### Band gaps computed for crystals that contain arsenic

Here are 16 crystals that contain arsenic with their band gaps. The values were calculated with HSE06@PBE, using GPAW 26.7.0. The structures were not relaxed with the same method. That step had been done with PBE beforehand. Unlike the other columns, the mean atomic mass is simply worked out from the formula and is not a computed result.

\begin{tabular}{lrr}
\hline
crystal & mean atomic mass (u) & band gap (eV) \\
\hline
Al2GaAs3 (P3m1) & 58.08 & 1.67 \\
Al3AsP2 (Pmm2) & 36.30 & 1.99 \\
Al4As3P (Amm2) & 45.46 & 1.99 \\
CsBa2AsBr2 (P-6m2) & 107.05 & 1.67 \\
Cs2AgAsCl6 (Fm-3m) & 66.13 & 2.31 \\
CsAu3AsCl (P3m1) & 139.03 & 1.07 \\
Sr4NbAsO8 (C2/m) & 46.16 & 1.26 \\
AlGa3In2As6 (C2) & 76.28 & 0.78 \\
TaSi2AsO8 (I-4m2) & 36.67 & 3.65 \\
Ga4As3P (Amm2) & 66.83 & 1.20 \\
BaSrMg4As4 (P-3m1) & 62.19 & 1.76 \\
AlGa4Sb2AsP2 (Cm) & 68.63 & 0.99 \\
CsNaGeAs2 (Ima2) & 75.67 & 1.35 \\
Al3As2P (Cm) & 43.63 & 2.13 \\
Al4In4Sb3AsP4 (R3m) & 70.71 & 0.78 \\
SiAs2O5 (Cmc2\_1) & 32.24 & 4.27 \\
\hline
\end{tabular}

A similar mean atomic mass does not guarantee a similar band gap. Al3AsP2 and TaSi2AsO8 sit at 36.30 u and 36.67 u, yet their band gap values are 1.99 eV and 3.65 eV. There is a tendency for a higher mean atomic mass to go with a smaller band gap. It is a tendency, not a strict rule. The tendency does not hold for CsBa2AsBr2 and AlGa4Sb2AsP2. Although CsBa2AsBr2 has a higher mean atomic mass (107.05 u against 68.63 u), its band gap (1.67 eV) is larger than that of AlGa4Sb2AsP2 (0.99 eV). The same kind of exception shows up for Cs2AgAsCl6 and Sr4NbAsO8. Going by mean atomic mass, Cs2AgAsCl6 is ahead with 66.13 u to 46.16 u, and still its band gap of 2.31 eV is larger than the 1.26 eV we get for Sr4NbAsO8. The 3 crystals that contain oxygen have a mean band gap of 3.06 eV, the others one of 1.51 eV.